The table lists the density of states near the Fermi level, substitution energy, change in volume per atom and maximum atomic spin moment of 9 iron-doped crystals, calculated with PBEsol in Quantum ESPRESSO.

| crystal | crystal structure | defect | DOS within 0.4 eV of the Fermi level (states/eV per atom) | substitution energy (eV) | change in volume (%) | max. spin moment of an atom (μB) |
|---|---|---|---|---|---|---|
| CuAu3 | P4/mmm | Fe-doped, cell of 32 atoms | 0.37 | 0.7 | 0.3 | 3.062 |
| TiVCN | R3m | Fe-doped, cell of 28 atoms | 0.47 | 3.8 | -0.5 | 1.942 |
| CrO2 | P4_2/mnm | Fe-doped, cell of 24 atoms | 0.49 | 2.4 | -0.9 | 1.676 |
| Ti2VN3 | I4/mmm | Fe-doped, cell of 30 atoms | 0.50 | 2.2 | 0.4 | 2.734 |
| RhIrO4 | Cmmm | Fe-doped, cell of 24 atoms | 0.51 | -1.1 | -2.0 | 0.949 |
| Ta3Ru | P4/mmm | Fe-doped, cell of 32 atoms | 0.58 | 0.9 | -0.5 | 0.860 |
| MnAl2Ni3 | P4/mmm | Fe-doped, cell of 24 atoms | 0.59 | 0.6 | -0.2 | 3.342 |
| MnS | rock salt | Fe-doped, cell of 32 atoms | 0.65 | 0.6 | -0.4 | 3.775 |
| Ru | fcc | Fe-doped, cell of 27 atoms | 1.04 | 0.2 | -0.6 | 2.046 |

Among these crystals, the maximum atomic spin moment is largest for Fe-doped MnS, at 3.775 μB, and smallest for Fe-doped Ta3Ru, at 0.860 μB. In general, the maximum atomic spin moment is larger where the change in volume per atom is larger. The tendency fails for Fe-doped Ti2VN3 and Fe-doped MnS. Although Fe-doped Ti2VN3 has the larger change in volume per atom, 0.4 % against -0.4 %, its maximum atomic spin moment of 2.734 μB is smaller than the 3.775 μB of Fe-doped MnS.